## Table of mean nearest-neighbour distance and band gap for crystals of space group Pnma

Calculated with AM05 in VASP, the mean nearest-neighbour distance and band gap of 11 crystals of space group Pnma are set out below. The mean atomic mass is not a calculated result but follows from the formula.

```json
[
  {"crystal": "PtSi", "mean nearest-neighbour distance (Å)": 2.42, "band gap (eV)": 0.00, "mean atomic mass (u)": 111.58},
  {"crystal": "NiSi", "mean nearest-neighbour distance (Å)": 2.26, "band gap (eV)": 0.00, "mean atomic mass (u)": 43.39},
  {"crystal": "RhGe", "mean nearest-neighbour distance (Å)": 2.46, "band gap (eV)": 0.00, "mean atomic mass (u)": 87.77},
  {"crystal": "NiGe", "mean nearest-neighbour distance (Å)": 2.32, "band gap (eV)": 0.00, "mean atomic mass (u)": 65.66},
  {"crystal": "CdSeO3", "mean nearest-neighbour distance (Å)": 2.08, "band gap (eV)": 0.00, "mean atomic mass (u)": 47.88},
  {"crystal": "SnS", "mean nearest-neighbour distance (Å)": 2.63, "band gap (eV)": 0.67, "mean atomic mass (u)": 75.38},
  {"crystal": "CdSnO3", "mean nearest-neighbour distance (Å)": 2.11, "band gap (eV)": 0.88, "mean atomic mass (u)": 55.82},
  {"crystal": "BiSI", "mean nearest-neighbour distance (Å)": 2.80, "band gap (eV)": 1.82, "mean atomic mass (u)": 122.65},
  {"crystal": "CsSnBr3", "mean nearest-neighbour distance (Å)": 3.06, "band gap (eV)": 2.32, "mean atomic mass (u)": 98.27},
  {"crystal": "HfCdO3", "mean nearest-neighbour distance (Å)": 2.11, "band gap (eV)": 2.49, "mean atomic mass (u)": 67.78},
  {"crystal": "BaO2", "mean nearest-neighbour distance (Å)": 1.80, "band gap (eV)": 3.58, "mean atomic mass (u)": 56.44}
]
```

A nearly identical mean atomic mass need not mean a similar band gap, as CdSnO3 (55.82 u, 0.88 eV) and BaO2 (56.44 u, 3.58 eV) show. Judged from this table, mean atomic mass and band gap are not related in any obvious manner. Calculations with AM05 generally underestimate band gaps relative to measurement.